## Mean nearest-neighbour distance, energy above the bulk and maximum atomic spin moment of sheets that contain chlorine

For 15 sheets that contain chlorine, the mean nearest-neighbour distance, energy above the bulk and maximum atomic spin moment given below were obtained from PBE+D3(BJ) calculations performed in VASP.

\begin{tabular}{lrrrr}
\hline
crystal & form & mean nearest-neighbour distance (Å) & energy above the bulk (J/m²) & max. spin moment of an atom (μB) \\
\hline
VSbN2Cl2 & 2 layers & 2.2416 & 0.299 & 0.41 \\
TiRhCl6 & 2 layers & 2.3383 & 0.243 & 0.41 \\
MgCuBr3Cl & single layer & 2.4900 & 0.222 & 0.42 \\
CuCl2 & 3 layers & 2.2836 & 0.225 & 0.49 \\
Mg3CuCl8 & 2 layers & 2.4673 & 0.219 & 0.53 \\
TiCl3 & single layer & 2.4145 & 0.236 & 0.83 \\
VBrClO & 2 layers & 2.1336 & 0.278 & 1.07 \\
NiICl & 2 layers & 2.5309 & 0.330 & 1.31 \\
NiBrCl & 2 layers & 2.4430 & 0.271 & 1.41 \\
TiNiCl6 & 2 layers & 2.3544 & 0.223 & 1.42 \\
VCl3 & 2 layers & 2.3693 & 0.243 & 1.85 \\
VClO & single layer & 2.0834 & 0.262 & 1.88 \\
V2BrClO2 & single layer & 2.1095 & 0.277 & 1.91 \\
Ca2FeClO3 & single layer & 2.1806 & 0.481 & 3.42 \\
MnPbI2Cl2 & single layer & 2.7519 & 0.215 & 4.43 \\
\hline
\end{tabular}

Mg3CuCl8 (0.219 J/m²) and MnPbI2Cl2 (0.215 J/m²) are nearly matched in energy above the bulk. Their maximum atomic spin moment, by contrast, is 0.53 μB and 4.43 μB, respectively. No clear relation between energy above the bulk and maximum atomic spin moment is apparent in this table. A mean maximum atomic spin moment of 0.48 μB is found for the 3 crystals that contain copper, against 1.70 μB for the rest.